What we had here were 11 crystals of two elements, and for each of them we calculated the density, volume per atom and density of states near the Fermi level with r2SCAN, using VASP 6.6.1.

```
crystal    structure  density (g/cm³)  volume per atom (Å³)  DOS within 0.2 eV of the Fermi level (states/eV per atom)
SrIn4         I4/mmm              6.2                29.241                                                       0.23
MgZn2    cubic Laves              5.4                16.015                                                       0.21
V2W      cubic Laves             11.2                14.098                                                       0.50
AlRh3       P6_3/mmc             10.2                13.702                                                       0.73
Ga3Pd7          C2/m             10.8                14.698                                                       0.28
NiCu3         I4/mmm              9.3                11.166                                                       0.42
SrP6           Pm-3m              2.3                28.158                                                       0.37
GaRe3           Cmcm             17.6                14.816                                                       0.53
RhRu              C2             12.4                13.641                                                       0.92
AuO2        fluorite             11.2                11.302                                                       0.78
Au3Bi           Pmmn             15.8                21.018                                                       0.38
```

Of all the crystals, RhRu had the highest density of states near the Fermi level, 0.92 states/eV per atom, and MgZn2 had the lowest density of states near the Fermi level, 0.21 states/eV per atom. Crystals whose density of states near the Fermi level was higher usually had a volume per atom that was smaller, with some exceptions. An exception we marked was AlRh3. Its density of states near the Fermi level of 0.73 states/eV per atom was higher than the 0.42 states/eV per atom of NiCu3, but its volume per atom of 13.702 Å³ came out larger than the 11.166 Å³ of NiCu3.